**Computed band gap and electron affinity of films with (11-20) faces that contain phosphorus**

Calculations with HSE06 in VASP 6.6.1 gave the band gap and electron affinity shown here. The table contains 13 films with (11-20) faces that contain phosphorus. The structures used here come from an earlier relaxation with PBEsol.

<table>
<tr><th>crystal</th><th>crystal structure</th><th>film</th><th>band gap (eV)</th><th>electron affinity (eV)</th></tr>
<tr><td>AsP(11-20)</td><td>–</td><td>9 Å, As at the surface</td><td>0.573</td><td>4.7</td></tr>
<tr><td>AgBiPI(11-20)</td><td>R3m</td><td>4.1 Å</td><td>1.317</td><td>3.6</td></tr>
<tr><td>Al4GaSb2P3(11-20)</td><td>R3m</td><td>8.1 Å</td><td>1.464</td><td>4.0</td></tr>
<tr><td>Al2AsP(11-20)</td><td>R3m</td><td>9.9 Å</td><td>1.487</td><td>4.5</td></tr>
<tr><td>In3SbAsP(11-20)</td><td>P3m1</td><td>8.7 Å</td><td>1.547</td><td>3.7</td></tr>
<tr><td>Mg3P2(11-20)</td><td>P-3m1</td><td>12.4 Å</td><td>1.621</td><td>3.1</td></tr>
<tr><td>Ga2InAs2P(11-20)</td><td>P3m1</td><td>8.1 Å</td><td>1.776</td><td>3.7</td></tr>
<tr><td>GaIn2As2P(11-20)</td><td>P3m1</td><td>8.3 Å</td><td>1.821</td><td>3.6</td></tr>
<tr><td>RbKZn2P2(11-20)</td><td>–</td><td>8 Å, Rb at the surface</td><td>2.045</td><td>1.8</td></tr>
<tr><td>Al2PN(11-20)</td><td>R3m</td><td>6.9 Å</td><td>2.218</td><td>3.5</td></tr>
<tr><td>In3SbP2(11-20)</td><td>P3m1</td><td>4.3 Å</td><td>2.223</td><td>3.3</td></tr>
<tr><td>AlInAsP(11-20)</td><td>P3m1</td><td>8.2 Å</td><td>2.346</td><td>3.5</td></tr>
<tr><td>MgZnPI(11-20)</td><td>P3m1</td><td>4.3 Å</td><td>3.106</td><td>3.0</td></tr>
</table>

The band gap mostly falls as the electron affinity rises. Crystals with a larger electron affinity usually show a smaller band gap. AlInAsP(11-20) and RbKZn2P2(11-20) form an exception. The electron affinity of AlInAsP(11-20) is 3.5 eV, against 1.8 eV for RbKZn2P2(11-20). The band gap of AlInAsP(11-20) is 2.346 eV, which is larger than the 2.045 eV of RbKZn2P2(11-20). Al2PN(11-20) and Mg3P2(11-20) form one more exception. With 3.5 eV, Al2PN(11-20) has a larger electron affinity than Mg3P2(11-20) with 3.1 eV. Even so, Al2PN(11-20) has a larger band gap, at 2.218 eV against 1.621 eV. Among these crystals, the electron affinity is largest for AsP(11-20) (4.7 eV). It is smallest for RbKZn2P2(11-20) (1.8 eV). Among the crystals, 6 contain arsenic. Their mean electron affinity is 4.0 eV, against 3.2 eV for the rest.